**Films with (10-10) faces that contain sulfur: band gap, surface energy and mean nearest-neighbour distance**

For 12 films with (10-10) faces that contain sulfur, the table gives the band gap, surface energy and mean nearest-neighbour distance as calculated with PBE in VASP.

\begin{tabular}{lrrrrr}
\hline
crystal & crystal structure & film & band gap (eV) & surface energy (J/m²) & mean nearest-neighbour distance (Å) \\
\hline
NiS(10-10) & NiAs type & 6.0 Å & 0.000 & 0.34 & 2.31 \\
GaInS3(10-10) & R32 & 3.7 Å & 1.780 & 0.00 & 2.39 \\
TiS(10-10) & NiAs type & 5.6 Å & 0.000 & 0.88 & 2.43 \\
PbSnS2(10-10) & R-3m & 6.0 Å & 0.495 & 0.28 & 2.66 \\
CdS(10-10) & wurtzite & 14.5 Å & 1.366 & 0.32 & 2.52 \\
CdPbSeS(10-10) & P6\_3mc & 10.7 Å & 1.494 & 0.13 & 2.68 \\
AlInS3(10-10) & R-3 & 7.3 Å & 1.476 & 0.17 & 2.32 \\
ZnS(10-10) & P6\_3mc & 4.4 Å & 0.740 & 0.73 & 2.20 \\
NaS(10-10) & P-62m & 17.7 Å & 0.385 & 0.43 & 2.49 \\
MgS(10-10) & P6\_3mc & 3.5 Å & 1.156 & 0.72 & 2.29 \\
Zn2SeS(10-10) & P6\_3mc & 3.4 Å & 2.233 & 0.24 & 2.30 \\
TiTl2As2S6(10-10) & P-3 & 5.7 Å & 0.952 & 0.23 & 2.44 \\
\hline
\end{tabular}

On the whole, the band gap is smaller where the surface energy is higher. Not all crystals follow this. ZnS(10-10) has a higher surface energy than NiS(10-10) (0.73 J/m² against 0.34 J/m²) but a larger band gap (0.740 eV against 0.000 eV).